### Films with (010) faces: electron affinity, band gap and surface energy

The table below lists the electron affinity, band gap and surface energy of 10 films with (010) faces, calculated with r2SCAN in the unnamed code.

| crystal | crystal structure | film | electron affinity (eV) | band gap (eV) | surface energy (J/m²) |
|---|---|---|---|---|---|
| MgZnO2(010) | C2/m | 7.5 Å | 3.562 | 1.350 | 2.09 |
| Ag2O3(010) | Fdd2 | 12.9 Å | 6.427 | 0.373 | 1.25 |
| LuTaO4(010) | Pc | 10.1 Å | 3.459 | 4.170 | 1.05 |
| Mg4ZnO5(010) | Immm | 8.4 Å | 1.694 | 3.401 | 1.04 |
| Mg3Zn2O5(010) | Immm | 4.3 Å | 2.376 | 2.931 | 0.98 |
| MgVO3(010) | Cmcm | 20.3 Å | 3.756 | 1.460 | 0.88 |
| Al2GaAsP2(010) | Imm2 | 3.9 Å | 3.499 | 2.376 | 0.74 |
| Al4GaAs5(010) | Cm | 4.0 Å | 3.611 | 2.237 | 0.66 |
| Ba3MoO6(010) | C2/m | 6.0 Å | 1.411 | 2.931 | 0.58 |
| Cd2Hg3Te3Se2(010) | Cm | 4.6 Å | 3.712 | 1.785 | 0.17 |

At the top of the range for electron affinity is Ag2O3(010), with 6.427 eV. At the bottom is Ba3MoO6(010), with 1.411 eV. Crystals with a larger band gap tend to have a smaller electron affinity, although the trend is not perfect. The trend does not hold everywhere. Compare LuTaO4(010) and Ba3MoO6(010), with a band gap of 4.170 eV and 2.931 eV respectively. Although LuTaO4(010) has the larger band gap, its electron affinity of 3.459 eV is larger than the 1.411 eV found for Ba3MoO6(010).